Calculated ionisation energy, electron affinity and band gap of 11 films that contain chlorine. Method PBE, program Quantum ESPRESSO 7.5.

| crystal | crystal structure | film | ionisation energy (eV) | electron affinity (eV) | band gap (eV) |
|---|---|---|---|---|---|
| Sr4N2ClF(11-20) | – | 8 Å, Cl at the surface | 2.5 | 1.780 | 0.723 |
| Y2Cl3(010) | C2/m | 7.7 Å | 2.9 | 2.740 | 0.207 |
| GaCuAsCl(010) | Cc | 11.8 Å | 4.8 | 3.906 | 0.848 |
| Li4AgCl5(100) | I4/mmm | 5.6 Å | 4.8 | 3.399 | 1.383 |
| CsTlICl(110) | P4mm | 7.0 Å | 5.0 | 1.696 | 3.335 |
| Cs2BrCl(010) | C2/m | 12.8 Å | 5.3 | 1.449 | 3.815 |
| K4NaCl5(11-20) | R-3m | 8.8 Å | 5.9 | 1.581 | 4.336 |
| Na2ClF(110) | P4/mmm | 5.3 Å | 6.9 | 1.824 | 5.101 |
| BaCl2(111) | fluorite | 17.1 Å | 7.1 | 1.764 | 5.339 |
| LaCl3(10-10) | P6_3/m | 13.2 Å | 7.7 | 3.890 | 3.803 |
| SrCa2Cl2F4(110) | – | 10 Å, Cl at the surface | 8.5 | 3.025 | 5.501 |

Of all entries, SrCa2Cl2F4(110) has the largest band gap and Y2Cl3(010) the smallest band gap, with 5.501 eV and 0.207 eV. Band gap and ionisation energy tend to rise together in this table. An exception is K4NaCl5(11-20): its band gap is larger than that of LaCl3(10-10) (4.336 eV against 3.803 eV), yet its ionisation energy is lower (5.9 eV against 7.7 eV).